Bulk modulus and volume per atom of crystals that contain tantalum

For 8 crystals that contain tantalum, bulk modulus and volume per atom were computed using MACE-MPA-0 in MACE, and the results are collected below.

| crystal | structure | bulk modulus (GPa) | volume per atom (Å³) |
|---|---|---|---|
| K2TaVO6 | Amm2 | 88 | 12.912 |
| Ta2Ni3Ru2Si8 | R3m | 166 | 14.979 |
| Ti2TaNbRu4 | P4/mmm | 216 | 15.243 |
| Ta5W5N12 | P321 | 253 | 10.778 |
| ZrTi2TaN4 | P4mm | 264 | 10.696 |
| Ta3Nb3C4N2 | Pm | 268 | 12.023 |
| TiTa2NbN4 | P2/m | 298 | 10.558 |
| Ta2WMoN4 | Pmm2 | 430 | 10.380 |

Between K2TaVO6 (88 GPa) and Ta2WMoN4 (430 GPa) lies the whole spread of bulk modulus in this table. A higher bulk modulus tends to come with a smaller volume per atom in this set.

Compare Ti2TaNbRu4 with K2TaVO6. The bulk modulus of Ti2TaNbRu4 is 216 GPa, that of K2TaVO6 88 GPa, and yet the volume per atom of Ti2TaNbRu4 (15.243 Å³) is larger than that of K2TaVO6 (12.912 Å³). Averaged over the 5 crystals that contain nitrogen, the bulk modulus is 303 GPa, against 157 GPa for the rest. Caution: being calculated does not mean a crystal can be made. Some in this list exist only on paper.